Calculations with PBE in VASP supplied the formation energy, degree of spin polarisation near the Fermi level and density of states near the Fermi level shown here for 6 crystals that contain zinc. Only the formula is needed for the mean atomic mass, so it is not a result of the calculations.

| crystal | mean atomic mass (u) | formation energy (eV/atom) | degree of spin polarisation (%) | DOS within 0.2 eV of the Fermi level (states/eV per atom) |
|---|---|---|---|---|
| Zn2FeSi (Heusler) | 53.67 | 0.38 | 43.4 | 0.8 |
| Mn3Zn2In (P4/mmm) | 68.40 | 0.12 | 47.1 | 0.7 |
| Mn3Zn2Al (P4/mmm) | 53.76 | -0.06 | 48.2 | 0.7 |
| ZnFe2B2 (Cmmm) | 39.74 | -0.25 | 26.6 | 0.4 |
| Zn2CdCuO4 (Amm2) | 46.34 | -0.99 | 63.1 | 0.5 |
| MgZn2CuO4 (Cm) | 35.33 | -1.45 | 84.6 | 0.4 |

Sorting by formation energy shows a tendency: the higher the formation energy, the lower the degree of spin polarisation near the Fermi level, with some departures. Consider Mn3Zn2In and ZnFe2B2. Although the formation energy of Mn3Zn2In is higher (0.12 eV/atom against -0.25 eV/atom), its degree of spin polarisation near the Fermi level is higher: 47.1 % against 26.6 %. At 84.6 %, the degree of spin polarisation near the Fermi level of MgZn2CuO4 is the highest listed. ZnFe2B2 sits at the other end with 26.6 %.